**Computed distance to the site's neighbours and change in volume per atom for cobalt-doped crystals**

Using PET-OMat-S in UPET, we calculated the distance to the site's neighbours and change in volume per atom of 10 cobalt-doped crystals, and the results are listed below.

```
crystal   crystal structure                      defect  mean distance to neighbours (Å)  change in volume (%)
HfN               rock salt  Co-doped, cell of 32 atoms                             2.26                  -0.8
CaNi4O8                R-3m  Co-doped, cell of 26 atoms                             1.90                  -1.5
RuP4                    P-1  Co-doped, cell of 30 atoms                             2.32                  -1.1
GaInTe2              I4/mcm  Co-doped, cell of 32 atoms                             2.60                  -1.5
MgCO3                  R-3c  Co-doped, cell of 40 atoms                             2.14                   0.0
MnNi9Pt2               Cmmm  Co-doped, cell of 24 atoms                             2.51                  -1.8
PtSi                   Pnma  Co-doped, cell of 32 atoms                             2.60                  -1.5
ZrTiCu2                  Cm  Co-doped, cell of 24 atoms                             2.65                  -0.2
AlRu              CsCl type  Co-doped, cell of 32 atoms                             2.57                  -0.8
WN                  WC type  Co-doped, cell of 36 atoms                             2.28                  -0.8
```

Of all entries, Co-doped MgCO3 has the largest change in volume per atom at 0.0 %, and Co-doped MnNi9Pt2 has the smallest change in volume per atom at -1.8 %. No clear pattern connects distance to the site's neighbours with change in volume per atom across the table.